Point defects in crystals that contain tin and their maximum gap near the Fermi level and maximum atomic spin moment

Here are 9 point defects in crystals that contain tin, and for each one we've got the maximum gap near the Fermi level and maximum atomic spin moment, computed with r2SCAN+rVV10 using the unnamed plane-wave code.

```
crystal        crystal structure                                                                  defect  max. gap near the Fermi level (eV)  max. spin moment of an atom (μB)
SnS                         Pnma                                              Ir-doped, cell of 32 atoms                                 0.4                               0.4
ZnSnP2                     I-42d                                              Cr-doped, cell of 32 atoms                                 0.4                               2.3
SnS2                   CdI2 type  Sn vacancy, +1.6% biaxial strain in the (0001) plane, cell of 26 atoms                                 0.8                               0.4
Cd2SnO4                     Pbam                                              Al-doped, cell of 28 atoms                                 1.2                               0.2
SnPb3O6                      R-3                                                                16.7% In                                 1.3                               0.1
Si2Ge3SnN8                    Pm                                               C-doped, cell of 28 atoms                                 1.3                               0.4
BaZr2SnO6                   Pmm2                                              Au-doped, cell of 40 atoms                                 2.2                               0.2
ZrHf2Si4SnO16               Immm                              Si vacancy (site 2 of 2), cell of 23 atoms                                 2.7                               1.0
Cs2SnCl6                   Fm-3m                                              Cr-doped, cell of 36 atoms                                 2.8                               2.1
```

As far as this table goes, maximum atomic spin moment and maximum gap near the Fermi level look unrelated. Averaged over the 4 crystals that contain oxygen, maximum atomic spin moment comes to 0.4 μB. For all the others it's 1.1 μB. The range of maximum atomic spin moment runs from 0.1 μB for SnPb3O6 with 16.7% In up to 2.3 μB for Cr-doped ZnSnP2.